For 7 crystals that contain barium, GPAW 26.7.0 calculations at the r2SCAN level give the formation energy and volume per atom shown below.

```json
[
  {"crystal": "BaLiBi", "structure": "P-6m2", "formation energy (eV/atom)": -0.9719, "volume per atom (Å³)": 34.05},
  {"crystal": "BaMoSe4", "structure": "I4_1/a", "formation energy (eV/atom)": -0.9996, "volume per atom (Å³)": 32.60},
  {"crystal": "BaIF", "structure": "P4/nmm", "formation energy (eV/atom)": -3.2658, "volume per atom (Å³)": 29.63},
  {"crystal": "Ba3WS6", "structure": "Fm-3m", "formation energy (eV/atom)": -1.4872, "volume per atom (Å³)": 29.27},
  {"crystal": "BaSr2Sn3O9", "structure": "P4/mmm", "formation energy (eV/atom)": -2.4559, "volume per atom (Å³)": 13.58},
  {"crystal": "Ba2TiTaO6", "structure": "P4/mmm", "formation energy (eV/atom)": -3.2870, "volume per atom (Å³)": 13.39},
  {"crystal": "BaZrAl2O6", "structure": "I-42m", "formation energy (eV/atom)": -3.1395, "volume per atom (Å³)": 10.84}
]
```

The largest volume per atom belongs to BaLiBi (34.05 Å³), the smallest to BaZrAl2O6 (10.84 Å³). As formation energy rises, volume per atom mostly rises too. Compare BaSr2Sn3O9 with BaIF. With −2.4559 eV/atom, BaSr2Sn3O9 has the higher formation energy (against −3.2658 eV/atom), yet its volume per atom of 13.58 Å³ is smaller than the 29.63 Å³ of BaIF. Averaged over the 3 crystals that contain oxygen, the volume per atom is 12.60 Å³. Over the remaining crystals it is 31.39 Å³.